Crystals that contain molybdenum: computed volume per atom, net spin moment per atom and density

Below are the volume per atom, net spin moment per atom and density of 6 crystals that contain molybdenum. These were computed, not measured. We used PBE+D3(BJ) as run in GPAW.

```
crystal    structure  volume per atom (Å³)  net moment per atom (μB)  density (g/cm³)
VW2MoSe8        P3m1                  19.6                       0.1             8.08
ReW2MoS8       P-6m2                  17.2                       0.0             7.28
VMoTeSeS2       P3m1                  18.9                       0.1             6.11
VMoSe2S2        P3m1                  18.1                       0.1             5.65
MoPF           P-6m2                  14.5                       0.1             5.56
V2WMoO10         P-4                  13.5                       0.1             4.75
```

- We saw a tendency in the table. Where the density was higher, the volume per atom was mostly larger too.
- An exception appeared with ReW2MoS8. Its density of 7.28 g/cm³ exceeded the 6.11 g/cm³ of VMoTeSeS2. Its volume per atom of 17.2 Å³ was nonetheless smaller than that of VMoTeSeS2, which was 18.9 Å³.
- Density was found as mass per atom over volume per atom. The mass was in u and the volume in Å³. The factor 1.6605 turned this into g/cm³.
- Among the crystals that contain selenium, 3 in all, the volume per atom averaged 18.9 Å³. The remaining crystals averaged 15.1 Å³.

A calculation of this kind says nothing on whether a crystal can be made. Some of these are known only on paper.